I computed distance to the site's neighbours, maximum atomic spin moment and density of states near the Fermi level for 14 point defects in crystals that contain iron with r2SCAN, using the unnamed plane-wave code. The results are in the table.

| crystal | crystal structure | defect | mean distance to neighbours (Å) | max. spin moment of an atom (μB) | DOS within 0.4 eV of the Fermi level (states/eV per atom) |
|---|---|---|---|---|---|
| MnFe2O4 | spinel | Pt-doped, cell of 28 atoms | 2.0325 | 4.264 | 0.289 |
| MnFeNi3Pd3 | Pmmm | 16.7% Li | 2.6677 | 3.979 | 0.479 |
| Fe2O3 | R-3c | P-doped, cell of 40 atoms | 2.1213 | 3.968 | 0.294 |
| NaFeO2 | R-3m | P-doped, cell of 28 atoms | 2.2255 | 3.890 | 0.182 |
| BaFeO3 | P6_3/mmc | Mn-doped, cell of 30 atoms | 1.9147 | 3.842 | 0.171 |
| FePt3 | P4/mmm | Pd-doped, cell of 32 atoms | 2.7446 | 3.629 | 0.705 |
| Fe2Ni3Pt3 | Pmm2 | 8.33% Pd | 2.6605 | 3.406 | 0.588 |
| FeNi3 | Cu3Au type | Mo-doped, cell of 32 atoms | 2.5120 | 3.281 | 0.669 |
| FeCo2Si | Heusler | Cr-doped, cell of 32 atoms | 2.4660 | 3.099 | 0.227 |
| FeCo | CsCl type | 6.25% Sc | 2.5529 | 3.076 | 0.387 |
| Fe3Co5Pd2 | P3m1 | 16.7% Al | 2.5962 | 3.045 | 0.889 |
| AlFeCo2 | Heusler | Ir-doped, cell of 32 atoms | 2.5174 | 2.990 | 0.341 |
| AlFe3 | Fm-3m | Ge-doped, cell of 32 atoms | 2.4926 | 2.653 | 0.768 |
| Fe5SiB2 | I4/mcm | C-doped, cell of 32 atoms | 2.1225 | 2.635 | 0.531 |

Pd-doped FePt3 has the largest distance to the site's neighbours in the table, 2.7446 Å. Mn-doped BaFeO3 has the smallest, 1.9147 Å. A higher density of states near the Fermi level tends to go with a larger distance to the site's neighbours, though not in every case. One exception: Ge-doped AlFe3 has a higher density of states near the Fermi level than MnFeNi3Pd3 with 16.7% Li, 0.768 states/eV per atom against 0.479 states/eV per atom, but its distance to the site's neighbours is smaller, 2.4926 Å against 2.6677 Å. I split the table: 4 crystals contain oxygen, with a mean distance to the site's neighbours of 2.0735 Å. The rest have a mean of 2.5332 Å.